A table of mean nearest-neighbour distances for crystals of three elements

The table below collects the mean nearest-neighbour distances for 14 crystals of three elements, computed with MACE-MPA-0 in MACE 0.3.16. Keep in mind that the mean atomic mass is not an output of the calculations, because the formula fixes it.

| crystal | structure | mean nearest-neighbour distance (Å) | mean atomic mass (u) |
|---|---|---|---|
| CsPbI3 | cubic perovskite | 3.4705 | 144.2 |
| CaLu2S4 | spinel | 2.6897 | 74.0 |
| CoNi2Pt3 | P4/mmm | 2.6433 | 126.9 |
| Cd2PbS3 | Imm2 | 2.6183 | 88.0 |
| Cu2SiTe3 | Imm2 | 2.5654 | 89.7 |
| Co3Cu3Pt2 | P4mm | 2.5545 | 94.7 |
| Ni2PtSi6 | I4/mmm | 2.3832 | 53.4 |
| Ti5Ni3Si8 | Pm | 2.3815 | 40.0 |
| Cu3BiS4 | I-42m | 2.3368 | 66.0 |
| MgCd5O6 | P3m1 | 2.1645 | 56.9 |
| Na2TiO3 | Immm | 2.0842 | 23.6 |
| NaTaO3 | R-3 | 2.0246 | 50.4 |
| TiRu3O8 | P2/m | 1.9744 | 39.9 |
| Sn2Sb2O7 | P2_1/c | 1.9735 | 53.9 |

- Of all the crystals here, CsPbI3 gives the largest mean nearest-neighbour distance, 3.4705 Å, and Sn2Sb2O7 the smallest mean nearest-neighbour distance, 1.9735 Å.
- On the whole, mean nearest-neighbour distance and mean atomic mass go up together, in the sense that crystals whose mean nearest-neighbour distance is larger mostly have a higher mean atomic mass.
- One exception is CaLu2S4 against Co3Cu3Pt2: CaLu2S4 has the larger mean nearest-neighbour distance (2.6897 Å against 2.5545 Å), yet its mean atomic mass is lower, 74.0 u against 94.7 u.